# Notes on mean nearest-neighbour distance, formation energy and density of crystals of space group Cmmm

For 9 crystals of space group Cmmm I calculated the mean nearest-neighbour distance, formation energy and density with PBEsol, using VASP. The results are in the table. Mean atomic mass is taken from the formula and is not an output of the runs.

```
crystal    mean nearest-neighbour distance (Å)  mean atomic mass (u)  formation energy (eV/atom)  density (g/cm³)
NbRe3                                    2.678                   163                       0.103            17.76
GaIn3P4                                  2.644                    67                      -0.015             5.76
HfNb3S8                                  2.414                    59                      -1.060             4.86
BaSrFe4P4                                2.389                    57                      -0.911             5.72
GaCo2                                    2.350                    63                       0.001             9.19
NbCrS4                                   2.326                    46                      -0.744             4.13
KLiTa2O6                                 2.116                    50                      -2.700             6.78
Mg5HgO6                                  2.110                    35                      -2.262             5.51
ZrGeO4                                   1.942                    38                      -2.561             5.66
```

Of all entries, NbRe3 comes out with the highest density (17.76 g/cm³). The lowest density is that of NbCrS4, at 4.13 g/cm³. As a rule in this table, a higher mean atomic mass goes together with a higher density. I note HfNb3S8 against KLiTa2O6 as an exception: the mean atomic mass is 59 u vs. 50 u, so the mean atomic mass of HfNb3S8 is higher, while its density, 4.86 g/cm³, is lower than the 6.78 g/cm³ I get for KLiTa2O6. The larger volume per atom of HfNb3S8, 20.3 Å³ against 12.3 Å³ for KLiTa2O6, makes it the less dense crystal, even with its heavier atoms. Density is mean atomic mass over volume per atom, so nothing else is needed to explain this.